Each of the 10 crystals of space group Imm2 in the table was calculated with MACE-MPA-0 using MACE 0.3.16, and the columns give their longitudinal speed of sound, Debye temperature, Young's modulus and Poisson's ratio.

```
crystal        longitudinal speed of sound (km/s)  elastic Debye temperature (K)  Young's modulus (GPa)  Poisson's ratio
Al3In2As5                                    4.81                          281.6                     73           0.3167
Nb2V2CN3                                     8.01                          601.1                    285           0.3463
NbVN2                                        8.30                          646.6                    331           0.3312
Ca3MgSe4                                     4.37                          229.2                     39           0.3420
Al2In3P5                                     5.88                          356.8                     96           0.3081
LuYAl2O6                                     6.57                          538.3                    215           0.2992
HfTi3NbN5                                    7.40                          616.8                    328           0.2866
SiSn                                         4.36                          226.6                     49           0.3529
TaVN2                                        6.65                          522.3                    326           0.3277
Hf2Ti4TaNbO16                                6.74                          525.8                    214           0.3027
```

- Of the crystals listed, NbVN2 has the highest Young's modulus, 331 GPa, and Ca3MgSe4 the lowest, 39 GPa.
- As a rule, though not always, a crystal with a higher Young's modulus also has a higher Debye temperature.
- TaVN2 and LuYAl2O6 go against this trend. TaVN2 has the higher Young's modulus of the two (326 GPa against 215 GPa), yet its Debye temperature, 522.3 K, is lower than that of LuYAl2O6, 538.3 K.
- Taking the 4 crystals that contain nitrogen as one group and the rest as another, the mean Young's modulus comes to 318 GPa and 114 GPa.